For this table we took 9 crystals of space group Pnma that contain palladium and ran PBEsol calculations in VASP to get their formation energy and lattice parameter a. The mean atomic mass was simply worked out from each formula and was not part of the calculated results.

```
crystal  formation energy (eV/atom)   a (Å)  mean atomic mass (u)
ZrPdSi                      -1.0881  6.5831                    75
ScPdSi                      -1.0395  6.5118                    60
TaPdSi                      -0.6802  6.3983                   105
Pd2Ge                       -0.5564  6.3727                    95
PdSn                        -0.5738  6.1254                   113
Pd3P                        -0.5264  6.0107                    88
PdGe                        -0.5053  5.7083                    90
InPd2                       -0.5261  5.6307                   109
PdSi                        -0.6260  5.5450                    67
```

- The highest formation energy in the table belonged to PdGe (-0.5053 eV/atom), and the lowest formation energy belonged to ZrPdSi (-1.0881 eV/atom).
- There was a rough trend the other way round: a higher formation energy tended to come with a smaller lattice parameter a.
- Take Pd3P and PdSi. Pd3P had a higher formation energy (-0.5264 eV/atom vs. -0.6260 eV/atom) but a larger lattice parameter a (6.0107 Å vs. 5.5450 Å), which went against the trend.
- When we split the table, the 4 crystals that contain silicon averaged a formation energy of -0.8585 eV/atom and the rest one of -0.5376 eV/atom.
- For PdSi -0.6260 eV/atom, PdGe -0.5053 eV/atom, PdSn -0.5738 eV/atom, the formation energy neither rose nor fell at every step as the element moved down its group.